# A look at Debye temperature, longitudinal speed of sound, Poisson's ratio and bulk modulus in crystals that contain silicon

Calculations with rigid-ion Morse in LAMMPS give the Debye temperature, longitudinal speed of sound, Poisson's ratio and bulk modulus of 12 crystals that contain silicon, collected in the table below.

| crystal | structure | elastic Debye temperature (K) | longitudinal speed of sound (km/s) | Poisson's ratio | bulk modulus (GPa) |
|---|---|---|---|---|---|
| SnSiO4 | C2 | 295.8 | 4.861 | 0.34 | 47 |
| SiO2 | P3_121 | 550.7 | 5.936 | 0.10 | 38 |
| Mg3NiSi2O8 | Pmc2_1 | 635.8 | 7.668 | 0.29 | 126 |
| Mg2SiGeO6 | Cm | 649.9 | 7.726 | 0.27 | 133 |
| ZnSiO3 | R32 | 603.9 | 7.784 | 0.35 | 220 |
| ZrSi2O6 | C2/c | 633.7 | 7.892 | 0.27 | 128 |
| SiGe2SnO8 | P2/m | 736.4 | 8.676 | 0.29 | 271 |
| Zr2TiSiO8 | C2/m | 747.4 | 9.398 | 0.30 | 266 |
| ZrSi2GeO8 | P-1 | 820.6 | 9.684 | 0.29 | 284 |
| Ti2SiGeO8 | C2/m | 852.0 | 9.784 | 0.27 | 260 |
| Si3GeO8 | C2/m | 918.0 | 10.366 | 0.29 | 296 |
| Si3GeO8 | Cmmm | 925.2 | 10.398 | 0.28 | 296 |

By and large, the higher the longitudinal speed of sound, the higher the Debye temperature. Not every pair fits. With a longitudinal speed of sound of 7.784 km/s, ZnSiO3 is ahead of Mg3NiSi2O8 at 7.668 km/s, but its Debye temperature of 603.9 K is lower than the 635.8 K of Mg3NiSi2O8. The 6 crystals that contain germanium have a mean Debye temperature of 817.0 K, the others one of 577.9 K.